A comparison of maximum shift of a host atom, defect formation energy and outward shift of the neighbours among selenium vacancies

Here we give the maximum shift of a host atom, defect formation energy and outward shift of the neighbours for 15 selenium vacancies. These are calculated values, obtained with SevenNet-0+D3(BJ) in SevenNet.

```
crystal      crystal structure                                                                                defect  max. shift of a host atom (Å)  defect formation energy (eV)  mean outward shift of neighbours (Å)
Zn3SeS2                  I-4m2                 Se vacancy, −1.5% biaxial strain in the (001) plane, cell of 29 atoms                          0.552                         3.612                                -0.137
Hf2TeSe3                P2_1/m                                            Se vacancy (site 1 of 3), cell of 23 atoms                          0.181                         3.292                                 0.162
W3MoSe5S3                 P3m1                                            Se vacancy (site 5 of 5), cell of 35 atoms                          0.244                         3.280                                -0.047
WMoTeSe3                  P3m1                                            Se vacancy (site 3 of 3), cell of 23 atoms                          0.255                         3.222                                 0.071
W2TeSe2S                  P3m1                                            Se vacancy (site 1 of 2), cell of 23 atoms                          0.074                         2.946                                -0.044
Cd4TeSe3                 P-43m                                                          Se vacancy, cell of 31 atoms                          0.634                         2.510                                -0.033
Ga4Se3S                   P3m1  Se vacancy (site 3 of 3), −2.4% biaxial strain in the (0001) plane, cell of 31 atoms                          0.297                         2.038                                -0.284
Ga2In2Se3S                P3m1    Se vacancy (site 1 of 3), +1% biaxial strain in the (0001) plane, cell of 31 atoms                          0.171                         1.846                                -0.169
Cd3Hg3TeSe5               P3m1                                            Se vacancy (site 3 of 5), cell of 35 atoms                          1.682                         1.784                                -0.485
CdSe                  wurtzite                                                          Se vacancy, cell of 35 atoms                          0.711                         1.503                                -0.391
Sn4Se3S5                    Cm                                            Se vacancy (site 2 of 3), cell of 23 atoms                          0.844                         1.396                                -0.017
Bi2Sb2Se3S3                R3m                                            Se vacancy (site 2 of 3), cell of 29 atoms                          0.237                         1.336                                -0.101
SnSeS                   P2_1/m                 Se vacancy, +1.6% biaxial strain in the (100) plane, cell of 23 atoms                          0.292                         0.930                                 0.224
ZrSe2                CdI2 type                                                          Se vacancy, cell of 23 atoms                          0.310                         0.612                                 0.282
SnSe2                CdI2 type                                                          Se vacancy, cell of 26 atoms                          0.247                         0.262                                 0.242
```

The outward shift of the neighbours and the maximum shift of a host atom appear to vary independently here. For the other crystals the mean maximum shift of a host atom is 0.309 Å, whereas the 3 crystals that contain cadmium average 1.009 Å.

The defect energies are given for neutral defects, with atoms exchanged with the pure elements.